### Crystals of space group P6_3/mmc compared by formation energy and mean nearest-neighbour distance

Here are 7 crystals of space group P6_3/mmc. Their formation energy and mean nearest-neighbour distance were calculated with optB88-vdW in SIESTA.

| crystal | formation energy (eV/atom) | mean nearest-neighbour distance (Å) |
|---|---|---|
| InCu2 | 0.1329 | 2.62 |
| RbScO2 | -2.8100 | 2.26 |
| CuScO2 | -2.6895 | 1.92 |
| InAg2 | 0.0248 | 2.84 |
| RbNiCl3 | -1.5708 | 2.62 |
| InAu2 | -0.0831 | 2.85 |
| BN | -1.6066 | 1.46 |

The highest formation energy belongs to InCu2 (0.1329 eV/atom) and the lowest to RbScO2 (-2.8100 eV/atom). The formation energy and the mean nearest-neighbour distance tend to move together: higher formation energy, larger mean nearest-neighbour distance. An exception: InCu2 has a higher formation energy than InAu2 (0.1329 eV/atom, -0.0831 eV/atom), and still its mean nearest-neighbour distance is smaller (2.62 Å, 2.85 Å).